Survey of ionisation energy, band gap and electron affinity across films that contain nitrogen

We consider 14 films that contain nitrogen. Their ionisation energy, band gap and electron affinity were computed in VASP at the r2SCAN level and are listed below.

```json
[
  {"crystal": "H4NF(10-10)", "crystal structure": "P6_3mc", "film": "7.5 Å", "ionisation energy (eV)": 7.067, "band gap (eV)": 6.43, "electron affinity (eV)": 0.640},
  {"crystal": "Sr3CrN3(0001)", "crystal structure": "P6_3/m", "film": "5.2 Å", "ionisation energy (eV)": 2.279, "band gap (eV)": 0.50, "electron affinity (eV)": 1.784},
  {"crystal": "SrZn2N2(11-20)", "crystal structure": "P-3m1", "film": "3.6 Å", "ionisation energy (eV)": 3.125, "band gap (eV)": 0.67, "electron affinity (eV)": 2.456},
  {"crystal": "YSc2In3N6(100)", "crystal structure": "C2/m", "film": "13.9 Å", "ionisation energy (eV)": 4.409, "band gap (eV)": 1.72, "electron affinity (eV)": 2.690},
  {"crystal": "Al2PN(010)", "crystal structure": "Cm", "film": "15.6 Å", "ionisation energy (eV)": 5.722, "band gap (eV)": 2.78, "electron affinity (eV)": 2.947},
  {"crystal": "Ga2AsN(100)", "crystal structure": "Pmn2_1", "film": "3.6 Å", "ionisation energy (eV)": 5.735, "band gap (eV)": 2.40, "electron affinity (eV)": 3.332},
  {"crystal": "Al2GaInN4(010)", "crystal structure": "Cm", "film": "6.5 Å", "ionisation energy (eV)": 5.694, "band gap (eV)": 1.95, "electron affinity (eV)": 3.749},
  {"crystal": "Al3SbPN(010)", "crystal structure": "Cm", "film": "7.3 Å", "ionisation energy (eV)": 5.202, "band gap (eV)": 1.43, "electron affinity (eV)": 3.774},
  {"crystal": "AlGa3P2N2(010)", "crystal structure": "Cm", "film": "8.8 Å", "ionisation energy (eV)": 5.553, "band gap (eV)": 1.72, "electron affinity (eV)": 3.836},
  {"crystal": "Ge2N2O(110)", "crystal structure": "Cmc2_1", "film": "14.8 Å", "ionisation energy (eV)": 6.823, "band gap (eV)": 2.59, "electron affinity (eV)": 4.231},
  {"crystal": "ZnSiN2(11-20)", "crystal structure": "P3m1", "film": "4.6 Å", "ionisation energy (eV)": 5.684, "band gap (eV)": 1.44, "electron affinity (eV)": 4.247},
  {"crystal": "Al3AsPN(11-20)", "crystal structure": "P3m1", "film": "5.5 Å", "ionisation energy (eV)": 5.435, "band gap (eV)": 0.98, "electron affinity (eV)": 4.457},
  {"crystal": "AlGaAsN(11-20)", "crystal structure": "R3m", "film": "5.4 Å", "ionisation energy (eV)": 5.244, "band gap (eV)": 0.61, "electron affinity (eV)": 4.634},
  {"crystal": "TaNO(001)", "crystal structure": "P2_1/c", "film": "7.7 Å", "ionisation energy (eV)": 7.114, "band gap (eV)": 2.25, "electron affinity (eV)": 4.861}
]
```

The band gap and the ionisation energy tend to rise together. Where the band gap is larger, the ionisation energy is mostly higher too. Compare YSc2In3N6(100) and Al3AsPN(11-20). The band gap of YSc2In3N6(100) is larger, at 1.72 eV against 0.98 eV. Yet its ionisation energy is lower: 4.409 eV against 5.435 eV.